Calculations with RPBE in SIESTA 5.4.2 gave the minimum direct gap and effective hole mass of the 12 crystals of four elements listed here. Structural relaxation had been done earlier with PBEsol, and those structures were used as input.

```
crystal,structure,minimum direct gap (eV),hole mass (mₑ)
BaHfAl2O6,R32,3.38,1.1
Sc2Al3In3O12,R3,3.31,3.5
ZrSnPb2O6,P4mm,2.66,1.1
Ba2HfTiO6,P4/mmm,2.04,1.2
Zr2HfSiO8,Pmmm,1.61,2.6
Hg3AsSe4I,P6_3mc,1.58,1.1
Ga3In2BN6,P3m1,0.84,0.4
CaLa3As3S,P-6m2,0.83,0.3
Sc2ZnSiO6,P-6m2,0.82,1.0
CdCu2SiSe4,I-4,0.77,0.3
LiLaW2Se8,I-4,0.45,1.0
AlGaIn4N6,P3m1,0.36,0.2
```

Crystals with a larger effective hole mass mostly had a larger minimum direct gap as well. Zr2HfSiO8 was an exception when compared with BaHfAl2O6. Its effective hole mass was larger, 2.6 mₑ against 1.1 mₑ, and yet its minimum direct gap was smaller, 1.61 eV against 3.38 eV. Of the entries, 6 contain oxygen. Their mean minimum direct gap was 2.30 eV, compared with 0.81 eV for the others. Of all entries, the minimum direct gap of BaHfAl2O6 was largest (3.38 eV), and that of AlGaIn4N6 was smallest (0.36 eV).